Summary of lattice parameter a and elastic constant C44 across crystals with the fluorite structure

The table below gives the lattice parameter a and elastic constant C44 of 8 crystals with the fluorite structure, all calculated with LDA in SIESTA.

| crystal | a (Å) | C44 (GPa) |
|---|---|---|
| BaCl2 | 7.1541 | 12 |
| PtPb2 | 6.6794 | 10 |
| PtSn2 | 6.4397 | 18 |
| IrSn2 | 6.3102 | 32 |
| BaF2 | 6.0656 | 28 |
| IrSi2 | 5.6521 | 34 |
| CoGe2 | 5.5553 | 43 |
| ZrO2 | 5.0442 | 90 |

On the whole, crystals with a higher elastic constant C44 have a smaller lattice parameter a, though not without exceptions. BaCl2 has a higher elastic constant C44 than PtPb2 (12 GPa against 10 GPa), but its lattice parameter a, 7.1541 Å, is larger than that of PtPb2, 6.6794 Å.